### Band gap and density in crystals that contain iodine

The table lists the band gap and density of 9 crystals that contain iodine, calculated with PBE in VASP. Unlike the other values, the mean atomic mass comes directly from the formula.

| crystal | structure | band gap (eV) | mean atomic mass (u) | density (g/cm³) |
|---|---|---|---|---|
| Cs2IrI3Cl3 | R3m | 0.000 | 105 | 4.401 |
| ZnCuIN | R3m | 0.000 | 67 | 6.221 |
| PdPtPI | P3m1 | 0.000 | 115 | 9.379 |
| Cs2Ge2I3Cl3 | P-4m2 | 0.774 | 90 | 3.962 |
| Tl2SnPbICl5 | Pmmm | 1.054 | 104 | 4.484 |
| CaCdSbI | Pmm2 | 1.113 | 100 | 3.704 |
| Li6Se2ICl | P4/mmm | 3.333 | 36 | 2.617 |
| KLiICl | R3m | 3.677 | 52 | 2.867 |
| CsRbICl | P4mm | 4.059 | 95 | 3.125 |

Crystals with larger band gaps mostly have lower densities. Compare CsRbICl and Li6Se2ICl. With 4.059 eV, the band gap of CsRbICl is larger than the 3.333 eV of Li6Se2ICl, yet its density, 3.125 g/cm³, is higher than 2.617 g/cm³. Averaged over the 6 crystals that contain chlorine, the band gap is 2.150 eV. For the remaining crystals it is 0.371 eV.